**Crystals of space group P4/mmm: Debye temperature and elastic constant C13**

Take 15 crystals of space group P4/mmm. Their Debye temperature and elastic constant C13 were worked out with PET-MAD-S 1.6 in UPET, and that is what the table shows.

```
crystal     elastic Debye temperature (K)  C13 (GPa)
MgAl                               497.07         31
Li4PbSe2I2                         184.15         16
Sr2AsH                             295.15          8
Al2CuIr                            410.41        125
NbPtRu2                            440.16        189
HfNbN2                             415.93         93
Al2PtRu                            449.52        134
LuGaIn2                            230.21         42
ZrAg5                              225.75         81
Pt5PbSb                            175.78        125
Sr2VInO6                           552.89         78
MoTeO6                             711.58         19
ZrAl                               403.28         66
ZrMoC2                             595.56        110
TiMo3                              390.26        100
```

If you run down the column, NbPtRu2 has the highest elastic constant C13 at 189 GPa, and Sr2AsH has the lowest at 8 GPa. Sorting by Debye temperature leaves the elastic constants C13 scattered, so for this set there is no clear link between them. The mean elastic constant C13 is 149 GPa for the 3 crystals that contain platinum and 64 GPa for all the rest.